Lattice parameter c and band gap computed for crystals of space group I-4

This entry recorded the lattice parameter c and band gap of 8 crystals of space group I-4. All values were calculated at the r2SCAN-L level with VASP.

| crystal | c (Å) | band gap (eV) |
|---|---|---|
| CdCuAgGeTe4 | 12.246 | 0.0 |
| AlGaCu2Te4 | 12.018 | 0.9 |
| MgZnGe2As4 | 11.279 | 0.6 |
| InAgGeSe4 | 10.988 | 1.2 |
| ZnAlCdAgS4 | 10.666 | 1.9 |
| AlAu2BSe4 | 10.361 | 0.5 |
| AlAg2BSe4 | 10.075 | 1.6 |
| Na2AlBSe4 | 8.759 | 3.1 |

- A larger lattice parameter c mostly went together with a smaller band gap.
- An exception was AlGaCu2Te4: its lattice parameter c of 12.018 Å was larger than the 10.361 Å of AlAu2BSe4, yet its band gap, 0.9 eV, was larger than that of AlAu2BSe4, 0.5 eV.
- Taken separately, the 3 crystals that contain boron averaged 9.732 Å in lattice parameter c, while the others averaged 11.439 Å.
- Of the crystals listed, CdCuAgGeTe4 had the largest lattice parameter c, 12.246 Å, and Na2AlBSe4 had the smallest lattice parameter c, 8.759 Å.